Bulk modulus, lattice parameter a and elastic constant C33 for a set of crystals of space group P4_2/mmc

The table below lists the bulk modulus, lattice parameter a and elastic constant C33 of 11 crystals of space group P4_2/mmc, all calculated with r2SCAN in VASP.

```
crystal  bulk modulus (GPa)   a (Å)  C33 (GPa)
NiO                  214.01  2.7917        490
PdO                  181.14  3.0557        354
AgO                  119.79  3.2350        226
NiS                  116.51  3.2906        267
PbO                   66.51  3.4660        185
NiSe                  93.55  3.4939        186
PtS                  144.86  3.4959        323
PdS                  111.34  3.4968        247
PtSe                 119.09  3.6695        272
PdSe                  90.42  3.6739        197
SnSe                  34.62  3.8410        135
```

In most cases, a crystal with a higher bulk modulus than another also has a higher elastic constant C33. An example of an exception is provided by AgO and NiS. The bulk modulus is higher for AgO (119.79 GPa) than for NiS (116.51 GPa), but the elastic constant C33 is lower for AgO, at 226 GPa against 267 GPa. The series NiSe 186 GPa, PdSe 197 GPa, PtSe 272 GPa shows the elastic constant C33 rising at every step as one element descends its group.